For 8 crystals that contain hafnium we compute the densities of states near the Fermi level with PBE, using GPAW 26.7.0, and collect the results in the table below. The geometries rest on PBEsol, with which we relax each crystal before the calculations reported here. The calculations do not produce the mean atomic mass. We obtain it from the formula.

```
crystal      structure  mean atomic mass (u)  DOS within 0.2 eV of the Fermi level (states/eV per atom)
HfFeGe           P-62m                   102                                                      0.570
HfTaVC2            R3m                    87                                                      0.390
Hf2Nb2Si3Ge         Pm                    87                                                      0.501
ZrHfNb4          F-43m                   107                                                      1.748
HfRuPb2O6         I4/m                    79                                                      0.292
HfTiN2           P-6m2                    64                                                      0.271
ZrHf3N2           Amm2                   109                                                      0.429
ZrHfMo4          F-43m                   109                                                      0.544
```

A higher density of states near the Fermi level tends to go with a higher mean atomic mass in this table. HfFeGe and ZrHf3N2 depart from the trend. With a density of states near the Fermi level of 0.570 states/eV per atom, HfFeGe exceeds ZrHf3N2 (0.429 states/eV per atom), yet the mean atomic mass of HfFeGe, 102 u, is lower than that of ZrHf3N2, 109 u. A mean density of states near the Fermi level of 0.907 states/eV per atom characterizes the 3 crystals that contain zirconium, compared with 0.405 states/eV per atom for the others. Among these crystals, ZrHfNb4 has the highest density of states near the Fermi level, 1.748 states/eV per atom, and HfTiN2 the lowest, 0.271 states/eV per atom.